# Computed work function and density of states near the Fermi level of single layers that contain carbon

For 7 single layers that contain carbon, the work function and density of states near the Fermi level given below were calculated with PBEsol using GPAW 26.7.0.

| crystal | work function (eV) | DOS within 0.2 eV of the Fermi level (states/eV per atom) |
|---|---|---|
| AgC12 | 4.26 | 0.08 |
| AuC12 | 4.57 | 0.10 |
| LiC12 | 3.41 | 0.17 |
| Nb2CO2 | 5.71 | 0.20 |
| NaC12 | 3.59 | 0.20 |
| YCI | 4.48 | 0.28 |
| WSeC | 4.09 | 0.30 |

Knowing the work function of a crystal in this table says little about its density of states near the Fermi level. Among these crystals, AgC12 has the lowest density of states near the Fermi level, 0.08 states/eV per atom, while that of WSeC is highest, 0.30 states/eV per atom.